The following table covers 10 crystals that contain sodium. The band gap, heat capacity at 300 K, Debye temperature and volume per atom given there were calculated in Quantum ESPRESSO 7.5 with PBEsol.

| crystal | structure | band gap (eV) | isobaric heat capacity at 300 K (J/(K·mol of atoms)) | elastic Debye temperature (K) | volume per atom (Å³) |
|---|---|---|---|---|---|
| Na2HF | P4/mmm | 3.452 | 20.53 | 485.9 | 12.885 |
| NaScS2 | R-3m | 1.564 | 23.32 | 441.6 | 19.659 |
| NaAlGe | half-Heusler | 0.232 | 23.52 | 384.5 | 20.905 |
| Na7LiS4 | P-43m | 2.534 | 24.14 | 354.4 | 22.074 |
| NaLiS | half-Heusler | 3.048 | 23.56 | 341.7 | 19.427 |
| NaPt2 | cubic Laves | 0.000 | 24.51 | 311.2 | 17.378 |
| NaIO4 | I4_1/a | 1.855 | 20.64 | 265.4 | 14.066 |
| Na2BrCl | P4/mmm | 4.449 | 25.70 | 254.4 | 24.194 |
| KNa3Br4 | Pm-3m | 3.915 | 26.13 | 200.3 | 28.675 |
| NaHg2 | P6/mmm | 0.000 | 26.73 | 135.1 | 23.356 |

The heat capacity at 300 K and the Debye temperature tend to move in opposite directions: crystals with a higher heat capacity at 300 K mostly show a lower Debye temperature. An exception can be seen in Na7LiS4, whose heat capacity at 300 K (24.14 J/(K·mol of atoms)) is higher than that of NaIO4 (20.64 J/(K·mol of atoms)), while its Debye temperature (354.4 K) is higher than that of NaIO4 (265.4 K). The heat capacity at 300 K is 20.53 J/(K·mol of atoms) for Na2HF and 20.64 J/(K·mol of atoms) for NaIO4, practically the same. The Debye temperature, by contrast, is 485.9 K and 265.4 K respectively.